**Table of elastic constant C12 and minimum optical phonon frequency for crystals of three elements**

For 9 crystals of three elements, this entry gives elastic constant C12 and minimum optical phonon frequency as obtained from PET-MAD-S 1.6+D3(BJ) calculations in UPET 0.3.1. Being fixed by the formula, the mean atomic mass is listed for reference and was not calculated.

| crystal | structure | mean atomic mass (u) | C12 (GPa) | min. optical phonon at Γ (cm⁻¹) |
|---|---|---|---|---|
| InSbI6 | R3 | 125 | 8 | 43.15 |
| MgHgS2 | P-4m2 | 72 | 40 | 53.07 |
| GaAlAs2 | P3m1 | 62 | 47 | 69.20 |
| GaIn3Se4 | P3m1 | 91 | 23 | 18.21 |
| TaRuBi | half-Heusler | 164 | 135 | 147.29 |
| Mo4Te3Se5 | P3m1 | 97 | 23 | 12.62 |
| SnPbP2 | R3m | 97 | 23 | 40.04 |
| YScN2 | P4/nmm | 40 | 76 | 136.25 |
| NaBiF4 | R-3m | 51 | 51 | 79.95 |

TaRuBi shows the highest elastic constant C12 in the table (135 GPa), while InSbI6 shows the lowest (8 GPa). The minimum optical phonon frequency and the elastic constant C12 mostly rise together in this table. InSbI6 runs against this tendency: its minimum optical phonon frequency of 43.15 cm⁻¹ is higher than that of GaIn3Se4 (18.21 cm⁻¹), yet its elastic constant C12, 8 GPa, is lower than the 23 GPa of GaIn3Se4.